Computed minimum optical phonon frequency, elastic constant C33 and elastic constant C11 of crystals of four elements

The table below lists minimum optical phonon frequency, elastic constant C33 and elastic constant C11 for 13 crystals of four elements. All values were calculated with PET-MAD-S 1.6 in UPET 0.3.1.

| crystal | structure | min. optical phonon at Γ (cm⁻¹) | C33 (GPa) | C11 (GPa) |
|---|---|---|---|---|
| Nb4AlSiN2 | P-6m2 | 90 | 307 | 302.06 |
| Ti2VSiC2 | P6_3mc | 96 | 318 | 319.57 |
| BaAlS2F | P4/mmm | -128 | 133 | 145.29 |
| BaGaCuF6 | P312 | -35 | 69 | 82.51 |
| Cd6Te2SeS3 | P3m1 | 20 | 78 | 70.58 |
| SrLi4Se2Cl2 | P4/mmm | 27 | 46 | 48.24 |
| Ga4Sb2AsP | P3m1 | 43 | 133 | 107.29 |
| HfMoCN | R3m | 128 | 413 | 423.68 |
| Ti3Ta2NbC6 | P3m1 | 83 | 424 | 463.15 |
| Hf2NbC2N | P3m1 | 102 | 418 | 450.47 |
| CsTiTlCl6 | P3m1 | 28 | 15 | 30.79 |
| BaLiGaF6 | P312 | 53 | 90 | 82.93 |
| AlGaSbAs | R3m | 60 | 121 | 109.34 |

Sorting by elastic constant C33 roughly sorts by elastic constant C11 too. A higher elastic constant C33 mostly means a higher elastic constant C11. Compare Cd6Te2SeS3 and BaGaCuF6. Elastic constant C33: 78 GPa and 69 GPa. Elastic constant C11: 70.58 GPa and 82.51 GPa. So Cd6Te2SeS3 has the higher elastic constant C33 but the lower elastic constant C11. Grouped by whether they contain carbon: mean elastic constant C11 is 414.22 GPa for the 4 that do and 108.78 GPa for those that do not.

Negative frequencies in the table are imaginary frequencies. They show that the structure is not stable in this form.